Computed maximum atomic orbital moment and net spin moment per atom for crystals that contain cobalt

Here we collect the maximum atomic orbital moment and net spin moment per atom of 7 crystals that contain cobalt. Every value was calculated with LDA+SOC, using VASP. All calculations start from crystal structures relaxed with PBEsol.

```
crystal,max. orbital moment of an atom (μB),net moment per atom (μB)
Ti2Al5Co (P4/mmm),0.027,0.049
TiCo3 (Cu3Au type),0.010,0.091
CoPt3 (Cu3Au type),0.056,0.636
Co3Ni2Pt (I4_1/amd),0.073,1.082
Fe2CoNi (I4/mmm),0.049,1.513
Fe2CoPt (I4/mmm),0.073,1.616
FeCo (CsCl type),0.066,2.164
```

The mean maximum atomic orbital moment is 0.067 μB among the 3 crystals that contain platinum, compared with 0.038 μB among the rest. As a rule of thumb, the net spin moment per atom tends to be larger where the maximum atomic orbital moment is larger. There are exceptions. Not all crystals follow this pattern. The maximum atomic orbital moment is larger for Co3Ni2Pt (0.073 μB) than for FeCo (0.066 μB), whereas the net spin moment per atom of Co3Ni2Pt (1.082 μB) is smaller than that of FeCo (2.164 μB).